## Computed values for chromium vacancies: outward shift of the neighbours, defect formation energy and maximum shift of a host atom

Calculated with PET-OMat-S in UPET, the outward shift of the neighbours, defect formation energy and maximum shift of a host atom of 13 chromium vacancies are set out below.

| crystal | crystal structure | defect | mean outward shift of neighbours (Å) | defect formation energy (eV) | max. shift of a host atom (Å) |
|---|---|---|---|---|---|
| CrAlMoC | P6_3mc | Cr vacancy, cell of 31 atoms | -0.05 | 1.5 | 0.06 |
| Cr2MoSi6 | C222 | Cr vacancy, cell of 35 atoms | -0.04 | 2.6 | 0.08 |
| Cr | bcc | Cr vacancy, cell of 31 atoms | -0.03 | 2.9 | 0.03 |
| CrAlMo | I4mm | Cr vacancy, cell of 26 atoms | -0.01 | 1.8 | 0.07 |
| ZnCr2Se4 | spinel | Cr vacancy, cell of 27 atoms | 0.03 | 2.7 | 0.11 |
| NbCrN | P4/nmm | Cr vacancy, cell of 23 atoms | 0.03 | 2.3 | 0.04 |
| TiCrN2 | P4/mmm | Cr vacancy, cell of 31 atoms | 0.06 | 0.1 | 0.13 |
| Ti3CrN4 | P4/mmm | Cr vacancy, cell of 31 atoms | 0.06 | 0.1 | 0.08 |
| CrMoN2 | Pmm2 | Cr vacancy, cell of 31 atoms | 0.06 | 0.7 | 0.08 |
| TiCrS4 | Cmmm | Cr vacancy, cell of 23 atoms | 0.10 | 3.8 | 0.18 |
| TaCr3Ag2S8 | R-3m | Cr vacancy, cell of 27 atoms | 0.13 | 3.3 | 0.29 |
| CrGeTe3 | – | Cr vacancy, sheet, cell of 29 atoms | 0.16 | 2.1 | 0.17 |
| NaCrS2 | R-3m | Cr vacancy, cell of 27 atoms | 0.19 | 3.8 | 0.20 |

Where the outward shift of the neighbours is larger, the maximum shift of a host atom is generally larger too. The Cr vacancy in NbCrN is an exception: its outward shift of the neighbours is larger than that of the Cr vacancy in Cr2MoSi6 (0.03 Å against -0.04 Å), yet its maximum shift of a host atom is smaller (0.04 Å against 0.08 Å). Of the crystals listed, 3 contain sulfur. Their mean outward shift of the neighbours is 0.14 Å, compared with 0.03 Å for the others. The largest outward shift of the neighbours in the table belongs to the Cr vacancy in NaCrS2, at 0.19 Å, and the smallest to the Cr vacancy in CrAlMoC, at -0.05 Å. Only neutral defects are included, and their energies are stated relative to the pure elements as the source and sink of atoms.